### Results for crystals of space group P-6m2: minimum direct gaps

For 10 crystals of space group P-6m2, minimum direct gaps were calculated with LDA in SIESTA. The table sums up what came out. Before these calculations, the structures were relaxed with a different method, PBE+D3(BJ). Unlike the other columns, mean atomic mass follows from the chemical formula alone.

```
crystal    minimum direct gap (eV)  mean atomic mass (u)
W3MoS8                       1.537                 75.33
AlBN2                        2.267                 16.45
AlB5P6                       0.658                 22.24
AlGaB2N4                     2.606                 21.79
AlGa2N3                      2.001                 34.74
ScAl2AsP2                    0.578                 39.30
Al2SeS                       2.267                 41.25
WMoSe4                       1.360                 99.28
AlB7N8                       2.616                 13.42
MgHgSe2                      0.282                 95.71
```

In most cases a larger minimum direct gap goes along with a lower mean atomic mass. Al2SeS and AlB5P6 are a case where it does not hold. Al2SeS has 2.267 eV for minimum direct gap and AlB5P6 has 0.658 eV, yet the mean atomic mass of Al2SeS is higher, at 41.25 u against 22.24 u. For minimum direct gap, the range runs from 0.282 eV for MgHgSe2 up to 2.616 eV for AlB7N8.